**Crystals that contain oxygen: calculated maximum atomic spin moments**

The following table gives calculated values for the maximum atomic spin moments of 12 crystals that contain oxygen. The calculations were carried out in VASP with r2SCAN. The crystal structures used here had previously been relaxed with PBE+U. The column of mean atomic masses requires no calculation of this kind, since it is determined by the formula alone.

| crystal | structure | mean atomic mass (u) | max. spin moment of an atom (μB) |
|---|---|---|---|
| Ni3Cu2SnO8 | P6_3mc | 39 | 1.29 |
| K6V6NiO14 | R-3 | 30 | 1.64 |
| Mg2MnAs2O9 | I4cm | 28 | 2.49 |
| Cr3Co9O16 | C222 | 34 | 2.75 |
| SrInCo4O7 | Cmc2_1 | 42 | 2.79 |
| Li5Fe2Ni3O10 | P-1 | 24 | 3.40 |
| La2FeSiO6 | P-1 | 46 | 3.61 |
| NaYFe6O8 | R-3 | 36 | 3.61 |
| Mn3FeO7 | R-3 | 30 | 3.88 |
| Na11Fe2Ag3O9 | P3 | 33 | 3.96 |
| SrMnAs2O7 | P-1 | 37 | 4.58 |
| MnPdP2O7 | C2/c | 30 | 4.59 |

Knowing the mean atomic mass of a crystal in this table does not allow a reliable guess at its maximum atomic spin moment.